With GPAW, the mean nearest-neighbour distance, surface energy and work function were computed at the PBEsol level for 8 films with (110) faces, which are collected in the following table.

```
crystal,crystal structure,film,mean nearest-neighbour distance (Å),surface energy (J/m²),work function (eV)
NbC(110),zinc blende,8.5 Å,2.03,2.205,4.00
TiW4(110),C2/m,8.4 Å,2.58,3.715,4.46
Si2Sn(110),I4/mmm,7.1 Å,2.62,0.742,3.92
TeSe(110),P4/mmm,11.6 Å,2.86,0.196,4.83
Pd(110),fcc,12.3 Å,2.69,1.989,4.96
Cs2PdPt2Se4(110),Fmmm,8.6 Å,2.68,0.827,4.28
AuPd(110),P4/mmm,10.0 Å,2.80,1.607,5.46
FeCo(110),CsCl type,5.9 Å,2.40,2.669,4.99
```

In general, a higher surface energy goes with a smaller mean nearest-neighbour distance in this table, although the relation does not hold for every pair. An exception to this tendency is TiW4(110): its surface energy is higher than that of NbC(110) (3.715 J/m² against 2.205 J/m²), yet its mean nearest-neighbour distance is larger (2.58 Å against 2.03 Å). Another exception is given by Pd(110) and Si2Sn(110). Although the surface energy of Pd(110) is higher than that of Si2Sn(110) (1.989 J/m² against 0.742 J/m²), the mean nearest-neighbour distance of Pd(110) is larger (2.69 Å against 2.62 Å). Of all entries, TiW4(110) has the highest surface energy, at 3.715 J/m², and TeSe(110) the lowest, at 0.196 J/m².